## Point defects in crystals that contain cobalt: maximum atomic spin moment and density of states near the Fermi level

The table below lists maximum atomic spin moment and density of states near the Fermi level for 8 point defects in crystals that contain cobalt, all calculated at the PBE level with GPAW.

| crystal | crystal structure | defect | max. spin moment of an atom (μB) | DOS within 0.4 eV of the Fermi level (states/eV per atom) |
|---|---|---|---|---|
| Hf4Co7Ge6 | Im-3m | 25% Nb | 0.23 | 0.61 |
| Al2CoRh | P4/mmm | Rh vacancy, cell of 31 atoms | 0.41 | 0.39 |
| CaCo2P2 | I4/mmm | Ca vacancy, cell of 24 atoms | 0.52 | 0.63 |
| Al2Co | CdI2 type | Co-on-Al antisite, cell of 27 atoms | 0.87 | 0.72 |
| Co | fcc | 12.5% Ni | 1.71 | 1.12 |
| Zr2FeCo3 | R-3m | 12.5% Na | 2.09 | 1.12 |
| TiCrCo4 | F-43m | W-doped, cell of 24 atoms | 2.28 | 1.50 |
| Fe2Co3Pt3 | P-4m2 | Co vacancy (next to 4 Co, 4 Fe and 4 Pt), cell of 31 atoms | 2.98 | 0.93 |

The largest maximum atomic spin moment in the table belongs to the Co vacancy in Fe2Co3Pt3, at 2.98 μB, and the smallest to Hf4Co7Ge6 with 25% Nb, at 0.23 μB. With some exceptions, the crystals whose maximum atomic spin moment is larger also show a higher density of states near the Fermi level. The trend does not hold for the Co vacancy in Fe2Co3Pt3 and Co with 12.5% Ni. Although the Co vacancy in Fe2Co3Pt3 has the larger maximum atomic spin moment (2.98 μB against 1.71 μB), its density of states near the Fermi level is lower: 0.93 states/eV per atom against 1.12 states/eV per atom.